For 14 films with (11-20) faces, surface energy, work function and density of states near the Fermi level were calculated with VASP 6.6.1 at the PBEsol level, and the results are collected below.

| crystal | crystal structure | film | surface energy (J/m²) | work function (eV) | DOS within 0.2 eV of the Fermi level (states/eV per atom) |
|---|---|---|---|---|---|
| W2CO(11-20) | P3m1 | 5.9 Å | 1.294 | 4.3 | 0.40 |
| SrAlGa(11-20) | P-6m2 | 6.6 Å | 1.050 | 3.5 | 1.05 |
| ZrMoN2(11-20) | P-6m2 | 7.3 Å | 2.334 | 3.8 | 0.61 |
| In2Ni2Au(11-20) | P3m1 | 6.4 Å | 1.178 | 4.6 | 0.59 |
| CoAg(11-20) | R-3m | 5.3 Å | 1.439 | 4.4 | 1.21 |
| Si5Pb(11-20) | P3m1 | 6.0 Å | 0.914 | 4.7 | 0.39 |
| InAuSb2(11-20) | P3m1 | 4.3 Å | 0.398 | 4.8 | 0.77 |
| AlAg(11-20) | WC type | 5.8 Å | 1.044 | 4.1 | 0.33 |
| PdPtTe2(11-20) | P-3m1 | 6.3 Å | 0.581 | 4.7 | 0.46 |
| Ti2SeS(11-20) | P-6m2 | 8.2 Å | 1.310 | 3.8 | 0.88 |
| Ti(11-20) | hcp | 4.3 Å | 2.059 | 3.4 | 1.86 |
| Nb4C3(11-20) | R-3m | 4.7 Å | 3.394 | 3.8 | 0.80 |
| HfNbCN(11-20) | R3m | 6.3 Å | 3.219 | 3.7 | 0.43 |
| Si2GeC(11-20) | P6_3mc | 5.1 Å | 0.799 | 5.0 | 0.52 |

Ranked by surface energy, Nb4C3(11-20) stands at the top with 3.394 J/m² and InAuSb2(11-20) at the bottom with 0.398 J/m². Crystals with a larger work function mostly have a lower surface energy, though not in every case.

For CoAg(11-20) and SrAlGa(11-20), things go the other way: CoAg(11-20) leads in work function with 4.4 eV against 3.5 eV, but its surface energy is higher, at 1.439 J/m² compared with 1.050 J/m². On average, the surface energy comes to 2.176 J/m² for the 4 crystals that contain carbon, against 1.231 J/m² for the rest.